**Formation energy and mean nearest-neighbour distance of crystals that contain titanium**

Calculated formation energy and mean nearest-neighbour distance are tabulated for 8 crystals that contain titanium. Calculations were done with r2SCAN+rVV10 in VASP. The mean atomic mass column is fixed by composition and is not a result of the calculations.

```
crystal    structure  mean atomic mass (u)  formation energy (eV/atom)  mean nearest-neighbour distance (Å)
TiTaSi3Ge       C222                 64.28                     −0.4512                               2.5329
Ti3Al       P6_3/mmc                 42.65                     −0.3071                               2.8133
HfTiSi2         Cmmm                 70.63                     −0.4815                               2.6320
Ba2TiSnO6     P4/mmm                 53.72                     −3.0621                               2.1699
TiAl2W        P4/mmm                 71.42                     −0.1679                               2.7487
BaTiO3          P4mm                 46.64                     −3.5342                               2.0997
Ti2WSe6         C2/m                 83.71                     −0.9671                               2.5381
Ca2TiSnO6         R3                 34.27                     −3.0187                               2.0392
```

A tendency is seen: as the formation energy rises, the mean nearest-neighbour distance mostly rises with it. Against this trend, the mean nearest-neighbour distance of TiTaSi3Ge (2.5329 Å) is smaller than that of HfTiSi2 (2.6320 Å), even though the formation energy of TiTaSi3Ge (−0.4512 eV/atom) is higher than that of HfTiSi2 (−0.4815 eV/atom). Of all entries, Ti3Al has the largest mean nearest-neighbour distance (2.8133 Å) and Ca2TiSnO6 the smallest (2.0392 Å).